# Density of states near the Fermi level and work function of films with (10-11) faces

For this exercise I calculated the density of states near the Fermi level and work function of 10 films with (10-11) faces with HSE06, running the unnamed code, and collected the results in the table below. All calculations start from structures relaxed with another method, PBEsol.

```
crystal                               film  DOS within 0.2 eV of the Fermi level (states/eV per atom)  work function (eV)
ZrB2(10-11)        13 Å, Zr at the surface                                                      0.158                4.14
Hf5V2B14(10-11)     15 Å, V at the surface                                                      0.162                4.76
Zr2TiB6(10-11)     13 Å, Ti at the surface                                                      0.168                4.71
MgB2(10-11)        11 Å, Mg at the surface                                                      0.192                3.40
Mo10S2O13(10-11)    10 Å, S at the surface                                                      0.199                5.75
TaVB4(10-11)        8 Å, Ta at the surface                                                      0.219                4.27
Mo2O3(10-11)        10 Å, O at the surface                                                      0.232                3.81
Li2Ag4Pd21(10-11)  11 Å, Li at the surface                                                      0.729                4.28
Cd2Ag4Pd21(10-11)  11 Å, Cd at the surface                                                      0.784                4.65
Ag2Pd7(10-11)      11 Å, Ag at the surface                                                      0.795                4.74
```

In this table, density of states near the Fermi level and work function are not related in any clear way. Of all entries, Mo10S2O13(10-11) has the largest work function, at 5.75 eV, and MgB2(10-11) the smallest, at 3.40 eV.